### Table of distance to the site's neighbours, substitution energy and change in volume per atom for point defects in crystals that contain gallium

The distance to the site's neighbours, substitution energy and change in volume per atom of 14 point defects in crystals that contain gallium were calculated with r2SCAN, using the unnamed plane-wave code, and are given in the table.

| crystal | crystal structure | defect | mean distance to neighbours (Å) | substitution energy (eV) | change in volume (%) |
|---|---|---|---|---|---|
| AlGa5P3N3 | P3m1 | O-doped, cell of 36 atoms | 2.21 | −1.67 | 2.2 |
| Ga2HgS4 | I-4 | Al-doped, cell of 35 atoms | 2.30 | −0.84 | −0.3 |
| GaB2Sb2As | P3m1 | Si-doped, cell of 24 atoms | 2.52 | −0.31 | 4.0 |
| GaInSb2 | Cm | Pb-doped, cell of 32 atoms | 3.17 | −0.02 | 2.0 |
| GaN | zinc blende | V-doped, cell of 32 atoms | 1.97 | 0.02 | 0.5 |
| Ba3Al3Ga2 | P6_3/mmc | In-doped, cell of 32 atoms | 2.86 | 0.04 | 1.3 |
| Ga2SbAs | P-4m2 | In-doped, cell of 32 atoms | 2.70 | 0.16 | 1.4 |
| SrAl2GaSi | P-3m1 | In-doped, cell of 40 atoms | 2.78 | 0.37 | 1.1 |
| Al2Ga4SbAs5 | Pm | Bi-doped, cell of 48 atoms | 2.65 | 0.72 | 0.4 |
| ThGaIr | P-62m | Ag-doped, cell of 27 atoms | 3.01 | 1.84 | 1.2 |
| GaAlAs2 | Cm | Si-doped, cell of 36 atoms | 2.40 | 1.87 | −0.3 |
| Ba5Ga5Sn | P-6m2 | Al-doped, cell of 44 atoms | 3.52 | 1.97 | 0.1 |
| GaP | zinc blende | Cl-doped, cell of 32 atoms | 2.65 | 2.44 | 1.4 |
| Sc2GaInO6 | R3 | Sn-doped, cell of 40 atoms | 2.10 | 2.59 | 2.3 |

Substitution energy is highest for Sn-doped Sc2GaInO6 (2.59 eV) and lowest for O-doped AlGa5P3N3 (−1.67 eV). Here substitution energy says little about distance to the site's neighbours.

The defect energies are for neutral defects, with atoms exchanged with the pure elements.